### Results for crystals that contain silicon: formation energy and volume per atom

Using VASP with PBEsol, I calculated the formation energy and volume per atom of 17 crystals that contain silicon, and these are the values.

```
crystal               formation energy (eV/atom)  volume per atom (Å³)
SiSn3 (P1)                                 0.139                  27.2
Si4Ge7Sn3 (R3m)                            0.077                  24.2
Lu2NiSi3 (P-6m2)                          -0.695                  17.0
Zr2TiWSi4 (Pmm2)                          -0.478                  16.2
NdMn2Si2 (I4/mmm)                         -0.567                  15.7
Pd2PtIrSi2Ge2 (Pm)                        -0.587                  15.2
Pd4SiGe (P-6m2)                           -0.501                  14.2
ZrHfCo4Si2Ge2 (Amm2)                      -0.697                  13.6
ZrHfCoNi3Si4 (P2)                         -0.858                  13.3
Ti2CrSi6 (C222)                           -0.572                  13.1
CoPdSi2 (Pmn2_1)                          -0.583                  13.0
Ru2SiGe (Heusler)                         -0.486                  12.9
Cr3MoSi4 (R3)                             -0.354                  12.4
Cd4SiGeO8 (P2/m)                          -1.573                  11.2
Mn3Si (P6_3/mmc)                          -0.271                  10.9
Si4C3 (R-3m)                               0.419                  10.9
HfSi3O8 (Pmmm)                            -2.830                   9.1
```

Si4C3 has the highest formation energy in the table (0.419 eV/atom), and HfSi3O8 has the lowest formation energy (-2.830 eV/atom). The volume per atom and the formation energy do not appear to be related in any clear way here. Split by whether they contain hafnium, the crystals give mean formation energies of -1.462 eV/atom (the 3 that do) and -0.431 eV/atom (the rest).